Calculated effective electron mass and effective hole mass for crystals of four elements

For 12 crystals of four elements, the effective electron mass and effective hole mass were calculated with GLLB-SC using GPAW, and the results are collected in the table below. Before these calculations, all structures were relaxed using PBE.

```
crystal,structure,electron mass (mₑ),hole mass (mₑ)
Ba2MgB6O12,R-3,0.54,3.601
GaTlTeSe,P4/mbm,0.49,0.613
Ag6BiSbSe6,R3,0.42,0.499
CdPbSeS,P3m1,0.31,1.005
K2CuBiBr6,Fm-3m,0.28,0.472
Zn3Be3Se2S4,Cm,0.24,0.465
MgZn2CdS4,Pm,0.22,0.565
MgZn2Cd3S6,P3m1,0.21,0.551
Zn4TeSe2S,I-4,0.13,0.279
Zn2GeSnN4,Pc,0.13,0.351
Zn2CdHg3S6,P3m1,0.10,0.288
Cd6Te3Se2S,Cm,0.09,0.239
```

Of the crystals in the table, Ba2MgB6O12 has the largest effective electron mass (0.54 mₑ) and Cd6Te3Se2S the smallest effective electron mass (0.09 mₑ). The effective hole mass and the effective electron mass broadly move together. A crystal with a larger effective hole mass will usually have a larger effective electron mass, though not always.

Compare MgZn2CdS4 with Ag6BiSbSe6: MgZn2CdS4 has the larger effective hole mass (0.565 mₑ against 0.499 mₑ) but the smaller effective electron mass (0.22 mₑ against 0.42 mₑ). Another pair that breaks the pattern is MgZn2Cd3S6 and K2CuBiBr6. Although MgZn2Cd3S6 has the larger effective hole mass, at 0.551 mₑ compared with 0.472 mₑ, its effective electron mass of 0.21 mₑ is smaller than that of K2CuBiBr6, which is 0.28 mₑ. For the 7 crystals that contain sulfur, the mean effective electron mass comes to 0.19 mₑ. For all other crystals it is 0.37 mₑ.